**Elastic constant C13, maximum zone-centre phonon frequency without LO shift and transverse speed of sound of selected crystals of space group R-3m**

Here are elastic constant C13, maximum zone-centre phonon frequency without LO shift and transverse speed of sound of 14 crystals of space group R-3m. Every number comes from a PBE calculation in CP2K.

```
crystal,C13 (GPa),"max. phonon at Γ, no LO shift (cm⁻¹)",transverse speed of sound (km/s)
TlCd3,30,112.50,0.674
Pb2TeSe,32,117.37,1.833
Pb7Se3S4,37,218.03,1.986
NiPdSi4,117,334.69,2.113
Sn2SeS,37,175.58,2.395
TiTaGe2,113,273.12,2.430
AlAuO2,88,675.40,2.796
Ta2CS,164,687.95,2.814
Li5BrCl4,14,403.59,2.991
KAsS2,26,271.35,3.065
ZnGeN2,71,594.20,3.309
Al2PN,88,484.12,3.611
Al2AsP,60,322.62,3.656
SiC,41,873.92,7.436
```

As a rule, maximum zone-centre phonon frequency without LO shift and transverse speed of sound go up together here: a higher maximum zone-centre phonon frequency without LO shift mostly comes with a higher transverse speed of sound. AlAuO2 and Al2AsP do not fit the tendency. The maximum zone-centre phonon frequency without LO shift of AlAuO2 is higher (675.40 cm⁻¹ against 322.62 cm⁻¹), while its transverse speed of sound is lower (2.796 km/s against 3.656 km/s). NiPdSi4 and KAsS2 are another exception: NiPdSi4 has the higher maximum zone-centre phonon frequency without LO shift (334.69 cm⁻¹ against 271.35 cm⁻¹), yet its transverse speed of sound is lower (2.113 km/s against 3.065 km/s).